For 8 crystals of two elements, the band gaps were calculated with TASK, using VASP, and are given in the following table. The geometries on which these values rest were obtained by relaxation with r2SCAN. The mean atomic mass given in the table is not a result of the calculations but follows directly from the chemical formula.

```
crystal,structure,mean atomic mass (u),band gap (eV)
Ta2O5,Pmmn,63.1,3.42
GaN,P4_2/mnm,41.9,3.04
GaP,zinc blende,50.3,2.35
BiO2,C2/c,80.3,1.81
CdO,R3m,64.2,0.93
Si5C,P3m1,25.4,0.00
CoPt4,I4/m,167.9,0.00
VB2,P6/mmm,24.2,0.00
```

A relation between the mean atomic mass and the band gap is not apparent from these data. The mean atomic mass hardly distinguishes Ta2O5 from CdO (63.1 u against 64.2 u). The band gap, however, is 3.42 eV for Ta2O5 and 0.93 eV for CdO.